We compute the maximum atomic spin moments of 6 crystals that contain carbon with PBEsol, using VASP, and collect the results in the table below. We derive the mean atomic mass from each formula, independently of the calculations.

```
crystal          max. spin moment of an atom (μB)  mean atomic mass (u)
Gd2CF2 (P-3m1)                               6.79                  72.9
EuC6 (P6_3/mmc)                              6.56                  32.0
Fe3C (Pnma)                                  1.83                  44.9
HfNb2CrC4 (R3m)                              1.61                  58.0
NiCN2 (Cmcm)                                 0.99                  24.7
VSi4C5 (Imm2)                                0.83                  22.3
```

The maximum atomic spin moment and the mean atomic mass follow a common trend: where the maximum atomic spin moment is larger, the mean atomic mass is usually higher too. One exception is EuC6: its maximum atomic spin moment is larger than that of HfNb2CrC4 (6.56 μB against 1.61 μB), yet its mean atomic mass is lower (32.0 u against 58.0 u). Gd2CF2 has the largest maximum atomic spin moment in the table (6.79 μB), and VSi4C5 has the smallest maximum atomic spin moment (0.83 μB).